Point defects in crystals that contain phosphorus compared by substitution energy, maximum gap near the Fermi level and change in volume per atom

Values: substitution energy, maximum gap near the Fermi level and change in volume per atom of 9 point defects in crystals that contain phosphorus, obtained from PBEsol calculations run in GPAW 26.7.0.

```
crystal  crystal structure                                                                defect  substitution energy (eV)  max. gap near the Fermi level (eV)  change in volume (%)
Al4As3P               Pmm2   Ge-doped, −2.4% biaxial strain in the (001) plane, cell of 32 atoms                       2.2                               0.776                 0.756
Al2AsP                 R3m  Ge-doped, +4.5% biaxial strain in the (0001) plane, cell of 28 atoms                       1.6                               0.603                -0.388
Y2PF3                 Cmmm                                            Si-doped, cell of 24 atoms                       2.5                               0.539                 2.029
CaCd2P2              P-3m1                                            Sn-doped, cell of 30 atoms                       1.6                               0.464                 2.149
ZnSiAsP                 Cc                                            Ge-doped, cell of 32 atoms                       0.3                               1.039                 0.629
Al4Sb3P               Pmm2     Ge-doped, +2% biaxial strain in the (001) plane, cell of 32 atoms                       1.4                               0.523                 0.345
K4HgP2                R-3m                                            Na-doped, cell of 28 atoms                       0.3                               0.957                -1.513
Al3InP4              P-4m2                                            Sn-doped, cell of 32 atoms                       1.2                               1.399                 0.117
AlP            zinc blende                                             S-doped, cell of 32 atoms                       0.1                               1.352                -0.574
```

The largest maximum gap near the Fermi level belongs to Sn-doped Al3InP4 (1.399 eV), the smallest to Sn-doped CaCd2P2 (0.464 eV). Where the substitution energy is higher, the maximum gap near the Fermi level tends to be smaller. The trend fails for Ge-doped Al4As3P against Ge-doped Al4Sb3P. With the higher substitution energy (2.2 eV against 1.4 eV), Ge-doped Al4As3P has the larger maximum gap near the Fermi level (0.776 eV against 0.523 eV). All defects are neutral. Energies refer to exchange of atoms with the pure elements.